The table below lists the maximum zone-centre phonon frequency without LO shift and density of 10 crystals of space group Pmmn. I calculated all values with PET-MAD-S 1.6 in UPET.

| crystal | max. phonon at Γ, no LO shift (cm⁻¹) | density (g/cm³) |
|---|---|---|
| TaNbN2 | 558 | 11.7 |
| HfTiN2 | 574 | 10.0 |
| TiTaC2 | 631 | 9.9 |
| Ag3Sn | 151 | 9.7 |
| CuAg2Sn | 169 | 9.6 |
| Cu2AgSn | 187 | 9.4 |
| HfTiC2 | 675 | 9.1 |
| Ag2BrF | 206 | 6.8 |
| Zr2SiC | 569 | 5.7 |
| AlCu | 337 | 5.7 |

The maximum zone-centre phonon frequency without LO shift and density columns show no clear relation to each other. HfTiN2 and Zr2SiC have nearly the same maximum zone-centre phonon frequency without LO shift (574 cm⁻¹ and 569 cm⁻¹) but clearly different densities (10.0 g/cm³ and 5.7 g/cm³).